# Table of distance to the site's neighbours and change in volume per atom for point defects in crystals that contain selenium

Calculations with PET-OMat-S+D3(BJ) in UPET gave the distance to the site's neighbours and change in volume per atom shown here. The table contains 13 point defects in crystals that contain selenium.

| crystal | crystal structure | defect | mean distance to neighbours (Å) | change in volume (%) |
|---|---|---|---|---|
| Sn3Se2S4 | P-3m1 | As-doped, cell of 36 atoms | 2.708 | -0.157 |
| Al8Se5S3 | P3m1 | Cd-doped, cell of 48 atoms | 2.624 | 0.409 |
| Ga4Se3S | P3m1 | Sn-doped, cell of 32 atoms | 2.620 | 1.355 |
| Cd2TeSe | R3m | Zn-doped, cell of 28 atoms | 2.584 | -1.560 |
| WSe2 | P6_3/mmc | Ge-doped, cell of 54 atoms | 2.576 | 0.804 |
| W3MoSe6S2 | Pm | As-doped, cell of 24 atoms | 2.567 | -0.261 |
| In4Se3S | P3m1 | Ga-doped, cell of 32 atoms | 2.539 | -1.084 |
| Ga8Se5S3 | P3m1 | Zn-doped, cell of 48 atoms | 2.440 | -0.432 |
| WMoSeS3 | P3m1 | Re-doped, cell of 24 atoms | 2.395 | 0.088 |
| ZnHgSeS | P3m1 | Cu-doped, cell of 36 atoms | 2.374 | -0.750 |
| Se | P3_121 | P-doped, cell of 27 atoms | 2.316 | -2.642 |
| CdSe | wurtzite | 12.5% Be | 2.293 | -6.442 |
| BiSe | P-3m1 | N-doped, cell of 36 atoms | 2.288 | -2.226 |

The change in volume per atom and the distance to the site's neighbours tend to rise together. Where the change in volume per atom is larger, the distance to the site's neighbours is mostly larger too. Re-doped WMoSeS3 and Zn-doped Cd2TeSe form an exception. The change in volume per atom of Re-doped WMoSeS3 is 0.088 %, against -1.560 % for Zn-doped Cd2TeSe. The distance to the site's neighbours of Re-doped WMoSeS3 is 2.395 Å, which is smaller than the 2.584 Å of Zn-doped Cd2TeSe. The distance to the site's neighbours ranges from 2.288 Å for N-doped BiSe to 2.708 Å for As-doped Sn3Se2S4.